### Maximum shift of a host atom and gap between filled and empty levels of point defects in crystals that contain germanium, calculated values

This brief covers 17 point defects in crystals that contain germanium. Their maximum shift of a host atom and gap between filled and empty levels, as listed in the table, were calculated with PBEsol in VASP.

| crystal | crystal structure | defect | max. shift of a host atom (Å) | gap between filled and empty levels (eV) |
|---|---|---|---|---|
| ZnCu2GeTe4 | I-42m | Te-on-Cu antisite, −0.5% biaxial strain in the (001) plane, cell of 32 atoms | 1.585 | 0.00 |
| Si3Ge3N8 | R3 | Ge interstitial, cell of 29 atoms | 1.343 | 1.29 |
| Si3GeO8 | P-4 | O vacancy (next to 1 Ge and 1 Si), cell of 23 atoms | 0.751 | 4.96 |
| Si5Ge | I-4m2 | Ge vacancy, cell of 29 atoms | 0.506 | 0.00 |
| Mg2TiGeO6 | R3 | Ti vacancy, cell of 39 atoms | 0.304 | 0.00 |
| K3AuGe4 | Pmmn | Au-on-Ge antisite (site 2 of 2), cell of 32 atoms | 0.289 | 0.00 |
| Zn2GeSnO6 | R3 | Sn-on-Zn antisite (site 2 of 2), cell of 40 atoms | 0.252 | 0.41 |
| SiGe5N8 | Pm | Ge vacancy (site 4 of 5), cell of 27 atoms | 0.190 | 0.00 |
| Si2Ge4SnPb | I-4 | Si interstitial, cell of 33 atoms | 0.165 | 0.00 |
| SiGeO4 | P2_1 | Si-on-Ge antisite, cell of 24 atoms | 0.142 | 4.41 |
| SiGe4SnN8 | C2/m | Sn-on-Ge antisite (4-fold site), cell of 28 atoms | 0.134 | 1.56 |
| GeSn3O8 | P2/m | Ge-on-Sn antisite (site 1 of 2), cell of 24 atoms | 0.128 | 0.56 |
| GeNi2O4 | spinel | Ni vacancy, cell of 27 atoms | 0.127 | 0.00 |
| Si2GeSnO8 | Pm | Ge-on-Si antisite (site 2 of 2), cell of 48 atoms | 0.089 | 2.27 |
| Si5GeN8 | Pm | Ge-on-Si antisite (site 3 of 5), cell of 28 atoms | 0.080 | 3.98 |
| Ge | P6_3/mmc | Li interstitial, cell of 33 atoms | 0.070 | 0.00 |
| RuGe | CsCl type | Ru vacancy, cell of 31 atoms | 0.051 | 0.00 |

The gap between filled and empty levels and the maximum shift of a host atom of these crystals do not appear to be related in any systematic way. Of all entries, the maximum shift of a host atom is largest for the Te-on-Cu antisite in ZnCu2GeTe4, at 1.585 Å, and smallest for the Ru vacancy in RuGe, at 0.051 Å.